# Surface energy and band gap calculated for films that contain lead

This memo collects calculated surface energy and band gap for 8 films that contain lead. The calculations were run with LDA in SIESTA.

```
crystal          crystal structure   film  surface energy (J/m²)  band gap (eV)
SnPb2TeSe2(110)             I4/mmm  9.2 Å                    0.4           0.29
MgPbTeSe(11-20)                R3m  6.4 Å                    0.7           0.44
Ca2Au2Pb(100)               P4/mbm  4.0 Å                    1.2           0.00
SnPbTeSe(100)               P4/nmm  8.8 Å                    0.4           0.48
PdPb2(101)                  I4/mcm  6.7 Å                    0.8           0.00
Pb2SeS(110)                 P4/mmm  6.0 Å                    0.3           1.39
Pb2TeSe(11-20)                R-3m  6.7 Å                    0.7           0.00
PbS(001)                 rock salt  5.9 Å                    0.3           1.55
```

In most cases, a higher surface energy goes together with a smaller band gap. Comparing MgPbTeSe(11-20) with SnPb2TeSe2(110) shows an exception. The surface energy of MgPbTeSe(11-20) is higher (0.7 J/m² against 0.4 J/m²), while its band gap is larger (0.44 eV against 0.29 eV). Of the crystals in the table, 5 contain selenium. Their mean surface energy is 0.5 J/m², while the remaining crystals average 0.8 J/m².